**Maximum gap near the Fermi level and distance to the site's neighbours in tin-doped crystals**

This table covers 9 tin-doped crystals. Its columns give the maximum gap near the Fermi level and distance to the site's neighbours. The numbers come from r2SCAN calculations run in the unnamed plane-wave code.

```
crystal     crystal structure                      defect  max. gap near the Fermi level (eV)  mean distance to neighbours (Å)
ZnSb                     Pbca  Sn-doped, cell of 32 atoms                                0.24                            2.726
Zn2GaAgSe4              I-42m  Sn-doped, cell of 32 atoms                                0.87                            2.684
AlGaInAs3                  Cm  Sn-doped, cell of 36 atoms                                0.80                            2.653
AlIn5As2P4                 Cm  Sn-doped, cell of 36 atoms                                0.80                            2.624
CaAl2O4                P2_1/m  Sn-doped, cell of 28 atoms                                3.23                            2.162
InAlN2                  I-42d  Sn-doped, cell of 32 atoms                                1.67                            2.126
AlGa2N3                  P3m1  Sn-doped, cell of 48 atoms                                2.49                            2.080
SiC                       R3m  Sn-doped, cell of 40 atoms                                2.15                            2.073
LaAlO3                   R-3c  Sn-doped, cell of 40 atoms                                4.47                            2.006
```

- The maximum gap near the Fermi level and the distance to the site's neighbours tend to move in opposite directions. Where the maximum gap near the Fermi level is larger, the distance to the site's neighbours is usually smaller. A few crystals may not follow this.
- Be careful with this trend. For Sn-doped CaAl2O4, the maximum gap near the Fermi level is 3.23 eV and the distance to the site's neighbours is 2.162 Å. For Sn-doped SiC, the maximum gap near the Fermi level is 2.15 eV and the distance to the site's neighbours is 2.073 Å. Here the larger maximum gap near the Fermi level comes with a distance to the site's neighbours that is larger.
- Let us start with the distance to the site's neighbours. Sn-doped ZnSb has the largest distance to the site's neighbours in the table, at 2.726 Å. Sn-doped LaAlO3 has the smallest, at 2.006 Å.